The table below lists 9 crystals of space group P-4m2 with their formation energy and volume per atom, all calculated with r2SCAN in the unnamed code.

| crystal | formation energy (eV/atom) | volume per atom (Å³) |
|---|---|---|
| MgZnO2 | -2.23 | 11.800 |
| VWC2 | 0.16 | 12.089 |
| NbV5Ni2 | -0.12 | 13.122 |
| ZrTlCuN2 | -0.38 | 18.114 |
| In2Cu2SnSb | 0.02 | 21.804 |
| In2Au2SnSb | -0.13 | 24.888 |
| LiLa2NiSb4 | -0.94 | 25.103 |
| In2Ag2SnSb | 0.03 | 25.124 |
| CsTl3Sn2Cl12 | -1.38 | 28.915 |

- For the volume per atom, the two extremes are CsTl3Sn2Cl12, at 28.915 Å³, and MgZnO2, at 11.800 Å³.
- If we compare the formation energy with the volume per atom, no consistent pattern appears for these crystals.
- The 4 crystals that contain tin have a mean volume per atom of 25.183 Å³, while the others have a mean of 16.046 Å³.
- For In2Cu2SnSb 21.804 Å³, In2Ag2SnSb 25.124 Å³, In2Au2SnSb 24.888 Å³, which differ only in one element from the same group, there is no consistent rise or fall in the volume per atom.